Results for point defects in crystals that contain molybdenum: maximum shift of a host atom and defect formation energy

This table holds maximum shift of a host atom and defect formation energy for 7 point defects in crystals that contain molybdenum. The values come from PET-OMat-S calculations run in UPET.

```
crystal     crystal structure                                              defect  max. shift of a host atom (Å)  defect formation energy (eV)
Pt2Mo                    Immm                 Pt-on-Mo antisite, cell of 27 atoms                           0.07                         -0.31
TiWMoC2                   R3m                    H interstitial, cell of 36 atoms                           0.06                         -0.26
FeCo2MoP2               P-62m                 Co-on-Fe antisite, cell of 36 atoms                           0.02                          0.08
Ti4AlMo2Sn               R-3m                 Sn-on-Mo antisite, cell of 32 atoms                           0.11                          0.27
MoB2                 P6_3/mmc           B vacancy (site 2 of 3), cell of 47 atoms                           0.05                          0.38
TiMoN2                   P3m1           N vacancy (site 4 of 4), cell of 31 atoms                           0.08                          3.06
WMo                      C2/m  W vacancy (next to 2 Mo and 6 W), cell of 23 atoms                           0.03                          3.27
```

No crystal here exceeds the maximum shift of a host atom of the Sn-on-Mo antisite in Ti4AlMo2Sn, which is 0.11 Å, and none falls below that of the Co-on-Fe antisite in FeCo2MoP2, which is 0.02 Å. We see no clear relation between the maximum shift of a host atom and the defect formation energy here.

Defects are neutral throughout, and each energy is for atoms exchanged with the pure elements.